## Computed density of states near the Fermi level and mean nearest-neighbour distance for a set of crystals of space group Pmn2_1

The density of states near the Fermi level and mean nearest-neighbour distance shown for these 8 crystals of space group Pmn2_1 are calculated values, obtained with r2SCAN in VASP.

| crystal | DOS within 0.2 eV of the Fermi level (states/eV per atom) | mean nearest-neighbour distance (Å) |
|---|---|---|
| TiCoSiGe | 0.51 | 2.40 |
| ZrTiN | 0.46 | 2.15 |
| TiNiGe2 | 0.43 | 2.44 |
| CoNiSiGe | 0.32 | 2.28 |
| CoNiGe2 | 0.32 | 2.32 |
| CuAg2Pb | 0.27 | 2.82 |
| Pt2SiSn | 0.27 | 2.54 |
| Pt2SiGe | 0.22 | 2.46 |

Where the mean nearest-neighbour distance is larger, the density of states near the Fermi level is usually lower. One pair that goes against it is TiCoSiGe and CoNiSiGe. Although TiCoSiGe has the larger mean nearest-neighbour distance, 2.40 Å compared with 2.28 Å, its density of states near the Fermi level of 0.51 states/eV per atom is higher than the 0.32 states/eV per atom of CoNiSiGe. A close match in mean nearest-neighbour distance does not guarantee one in density of states near the Fermi level. TiNiGe2 (2.44 Å) and Pt2SiGe (2.46 Å) show this, with densities of states near the Fermi level of 0.43 states/eV per atom and 0.22 states/eV per atom. At the top stands CuAg2Pb, whose mean nearest-neighbour distance of 2.82 Å is the largest in the table. At the other end lies ZrTiN, at 2.15 Å.